Using UPET 0.3.1 at the PET-OMAD-S level, we calculated the distance to the site's neighbours, substitution energy and change in volume per atom of 12 point defects in crystals that contain mercury. The results are tabulated below.

| crystal | crystal structure | defect | mean distance to neighbours (Å) | substitution energy (eV) | change in volume (%) |
|---|---|---|---|---|---|
| Cu2HgGeS4 | Pmn2_1 | Si-doped, cell of 32 atoms | 2.16 | -0.83 | -0.883 |
| MgHgS2 | R3m | Ga-doped, +1.5% biaxial strain in the (0001) plane, cell of 28 atoms | 2.32 | -0.84 | -0.650 |
| HgS | zinc blende | Li-doped, cell of 32 atoms | 2.41 | -1.26 | -1.645 |
| Cu2HgSnS4 | I-42m | Au-doped, cell of 32 atoms | 2.45 | 0.58 | -1.022 |
| Hg2TeSe | R3m | Zn-doped, cell of 28 atoms | 2.58 | -0.71 | -1.698 |
| Cu2HgSiTe4 | I-42m | Ga-doped, cell of 32 atoms | 2.62 | -0.69 | 0.338 |
| ZnCdHg2Te4 | I-4 | Ga-doped, cell of 32 atoms | 2.67 | 0.27 | -0.714 |
| ZnHgS2 | P6_3mc | Br-doped, cell of 32 atoms | 2.78 | 0.19 | 2.216 |
| LiHg3 | P6_3/mmc | In-doped, +1.2% biaxial strain in the (0001) plane, cell of 24 atoms | 3.14 | 1.10 | 2.354 |
| SrHg | CsCl type | Ag-doped, cell of 32 atoms | 3.38 | 0.76 | -0.273 |
| LaHg | P4/mmm | Al-doped, +3% biaxial strain in the (001) plane, cell of 32 atoms | 3.51 | 0.52 | -0.598 |
| KHg2 | Imma | La-doped, cell of 24 atoms | 3.69 | -0.32 | -3.543 |

Of the crystals listed, La-doped KHg2 has the largest distance to the site's neighbours (3.69 Å) and Si-doped Cu2HgGeS4 the smallest (2.16 Å). On the whole, the distance to the site's neighbours tends to rise with the substitution energy. Au-doped Cu2HgSnS4 and La-doped KHg2 go against this tendency. Au-doped Cu2HgSnS4 has the higher substitution energy (0.58 eV against -0.32 eV), yet its distance to the site's neighbours is smaller (2.45 Å against 3.69 Å). For the 5 entries that contain sulfur, the mean distance to the site's neighbours comes to 2.42 Å. For all other entries it is 3.08 Å.